## Films that contain titanium: density of states near the Fermi level and maximum atomic spin moment

The table below lists the density of states near the Fermi level and maximum atomic spin moment of 8 films that contain titanium, calculated with PBEsol in VASP. The relaxation of the structures was done separately, with PBE, before these calculations.

| crystal | crystal structure | film | DOS within 0.2 eV of the Fermi level (states/eV per atom) | max. spin moment of an atom (μB) |
|---|---|---|---|---|
| TiPtSi2(010) | – | 7 Å, Ti at the surface | 0.730 | 0.000 |
| TiNb3Mn2(0001) | – | 11 Å, Ti at the surface | 1.216 | 0.000 |
| Ti3Ag(111) | Cu3Au type | 4.7 Å | 1.639 | 0.264 |
| TiIn(11-20) | WC type | 7.7 Å | 1.214 | 0.707 |
| KTiS2(11-20) | R-3m | 7.3 Å | 0.501 | 0.931 |
| TiVO4(100) | I-4m2 | 7.5 Å | 0.395 | 1.028 |
| TiRuO4(100) | Cmmm | 6.5 Å | 0.526 | 1.207 |
| Ti2CrN3(010) | Immm | 8.4 Å | 0.375 | 2.755 |

- The density of states near the Fermi level ranges from 0.375 states/eV per atom for Ti2CrN3(010) to 1.639 states/eV per atom for Ti3Ag(111).
- There is a general tendency for the maximum atomic spin moment to fall as the density of states near the Fermi level rises, though not in every case.
- This does not hold for Ti3Ag(111) and TiPtSi2(010). Although Ti3Ag(111) has a higher density of states near the Fermi level, 1.639 states/eV per atom against 0.730 states/eV per atom, its maximum atomic spin moment of 0.264 μB is larger than the 0.000 μB of TiPtSi2(010).